### Elastic constant C11, lattice parameter a and Young's modulus of crystals of the Cu3Au type that contain gold

Here we present elastic constant C11, lattice parameter a and Young's modulus for 15 crystals of the Cu3Au type that contain gold, all calculated with PET-OMat-S in UPET.

```json
[
  {"crystal": "YAu3", "C11 (GPa)": 135, "a (Å)": 4.36, "Young's modulus (GPa)": 32.1},
  {"crystal": "VAu3", "C11 (GPa)": 130, "a (Å)": 4.12, "Young's modulus (GPa)": 34.5},
  {"crystal": "FeAu3", "C11 (GPa)": 138, "a (Å)": 4.07, "Young's modulus (GPa)": 35.0},
  {"crystal": "ZnAu3", "C11 (GPa)": 137, "a (Å)": 4.10, "Young's modulus (GPa)": 49.2},
  {"crystal": "AgAu3", "C11 (GPa)": 136, "a (Å)": 4.15, "Young's modulus (GPa)": 50.2},
  {"crystal": "MgAu3", "C11 (GPa)": 129, "a (Å)": 4.14, "Young's modulus (GPa)": 55.5},
  {"crystal": "CoAu3", "C11 (GPa)": 148, "a (Å)": 4.04, "Young's modulus (GPa)": 58.5},
  {"crystal": "Au3Pd", "C11 (GPa)": 160, "a (Å)": 4.10, "Young's modulus (GPa)": 65.4},
  {"crystal": "CuAu3", "C11 (GPa)": 158, "a (Å)": 4.04, "Young's modulus (GPa)": 66.8},
  {"crystal": "NiAu3", "C11 (GPa)": 165, "a (Å)": 4.01, "Young's modulus (GPa)": 71.2},
  {"crystal": "Fe3Au", "C11 (GPa)": 147, "a (Å)": 3.77, "Young's modulus (GPa)": 106.2},
  {"crystal": "AuPt3", "C11 (GPa)": 232, "a (Å)": 4.01, "Young's modulus (GPa)": 108.6},
  {"crystal": "Cu3Au", "C11 (GPa)": 173, "a (Å)": 3.77, "Young's modulus (GPa)": 113.5},
  {"crystal": "Ni3Au", "C11 (GPa)": 241, "a (Å)": 3.69, "Young's modulus (GPa)": 181.9},
  {"crystal": "Co3Au", "C11 (GPa)": 257, "a (Å)": 3.70, "Young's modulus (GPa)": 225.8}
]
```

The Young's modulus and the lattice parameter a broadly move in opposite directions: where the Young's modulus is higher, the lattice parameter a is mostly smaller. For MgAu3 and FeAu3 the pattern is reversed: MgAu3 leads in Young's modulus (55.5 GPa against 35.0 GPa), yet its lattice parameter a is larger (4.14 Å against 4.07 Å).